In the table below are the minimum direct gaps of 19 crystals that contain tellurium. These values were not taken from elsewhere but calculated by us with PBE in GPAW. The structures used here were relaxed beforehand with r2SCAN. We list the mean atomic mass only for reference, since it follows from the chemical formula and not from the calculations.

| crystal | structure | mean atomic mass (u) | minimum direct gap (eV) |
|---|---|---|---|
| K2TeOF4 | Cmcm | 37.22 | 4.9 |
| SrGeTeO6 | P312 | 42.65 | 3.5 |
| Mg3TeSe2 | P6_3mc | 59.74 | 1.6 |
| MgTe | wurtzite | 75.95 | 2.3 |
| Zn2TeSe | R3m | 84.33 | 0.6 |
| Mg3Zn5Te8 | Pm | 88.79 | 1.5 |
| Zn5Te4Se | Imm2 | 91.63 | 1.1 |
| ZnCdTeSe | R3m | 96.09 | 0.7 |
| MgCd2Te2Se | Cm | 97.22 | 1.0 |
| Cd6TeSe5 | Cm | 99.74 | 0.4 |
| Mg2ZnCd3Te6 | C222 | 101.40 | 1.3 |
| Cd2TeSe | P3m1 | 107.85 | 0.2 |
| Cd2TeSe | P-4m2 | 107.85 | 0.5 |
| MgHgTeSe | R3m | 107.87 | 0.2 |
| GeSnTe2 | Cm | 111.63 | 0.5 |
| ZnCd2Te3 | Imm2 | 112.17 | 0.8 |
| Zn3HgTe4 | P3m1 | 113.39 | 0.4 |
| Pb2TeS | R-3m | 143.51 | 0.6 |
| SnPb2Te2Se | Cm | 144.55 | 0.4 |

The 10 crystals that contain selenium have a mean minimum direct gap of 0.7 eV, against 1.8 eV for the remaining ones. As the mean atomic mass becomes higher, the minimum direct gap generally becomes smaller, though a few crystals may depart from this pattern.

Against this trend, ZnCd2Te3 combines a higher mean atomic mass than Cd6TeSe5 (112.17 u versus 99.74 u) with a minimum direct gap that is larger (0.8 eV versus 0.4 eV). Mg2ZnCd3Te6 and Zn2TeSe form a further exception: Mg2ZnCd3Te6 has the higher mean atomic mass of the two (101.40 u against 84.33 u), yet its minimum direct gap of 1.3 eV is larger than the 0.6 eV of Zn2TeSe.